## Table of minimum direct gap and formation energy for crystals of four elements

I used VASP with PBE to calculate the minimum direct gap and formation energy of 8 crystals of four elements. The table collects the results.

```
crystal             minimum direct gap (eV)  formation energy (eV/atom)
GaIn4AsP4 (Imm2)                      0.273                     -0.2483
Sr2NbInN4 (C2/m)                      1.007                     -0.5733
Sr2TlAsI2 (P-6m2)                     0.620                     -1.1662
Zr2HfTiS8 (I-42m)                     0.739                     -1.2580
Sr4NbBiO8 (C2/m)                      1.182                     -2.4794
Ta2NbPO10 (Amm2)                      3.317                     -2.5090
ZrAl2PbO6 (P4/mmm)                    2.616                     -2.5174
KLaHf2O6 (Imm2)                       4.024                     -3.2911
```

The formation energy ranges from -3.2911 eV/atom for KLaHf2O6 to -0.2483 eV/atom for GaIn4AsP4. I find that a higher formation energy usually goes with a smaller minimum direct gap here. The tendency does not hold for Sr2NbInN4 and Sr2TlAsI2. The formation energy of Sr2NbInN4 is higher (-0.5733 eV/atom against -1.1662 eV/atom), but its minimum direct gap (1.007 eV) is larger than that of Sr2TlAsI2 (0.620 eV).